Listed here are band gaps for 16 crystals that contain gallium. They were obtained from calculations with GPAW at the PBE level. The crystal structures had been relaxed with PBEsol before these calculations. Mean atomic masses follow from the formula of each crystal and are not results of the calculations.

```
crystal	mean atomic mass (u)	band gap (eV)
GaAuS3 (Cc)	73	1.25
GaIn3Bi4 (P-43m)	156	0.00
GaPO4 (C222_1)	27	4.64
AlGaS3 (Cm)	39	1.35
Ga3SbP2 (Imm2)	65	0.75
Ga2BAs3 (P3m1)	63	0.16
MgGaP2C2 (Pmm2)	30	0.00
Ga3InSb2P2 (Fmm2)	79	0.00
AlGa2In2N5 (Imm2)	47	0.96
AlGa2Sb2As (I-4m2)	81	0.00
GaInAs2 (P3m1)	84	0.00
GaTlTe2 (P4/mmm)	132	0.00
ScTaAlGa (Pmm2)	81	0.00
Na2Ga2SiGe3O12 (P1)	31	3.17
Ga3B3AsN5 (Cm)	32	0.66
LiGaO2 (P4_12_12)	27	3.44
```

The mean band gap is 3.75 eV over the 3 crystals that contain oxygen and 0.39 eV over all other entries. The mean atomic mass and the band gap broadly move in opposite directions: a higher mean atomic mass usually comes with a smaller band gap. The tendency does not hold for GaAuS3 compared with MgGaP2C2. With a higher mean atomic mass (73 u, against 30 u for MgGaP2C2), GaAuS3 has a larger band gap, 1.25 eV against 0.00 eV.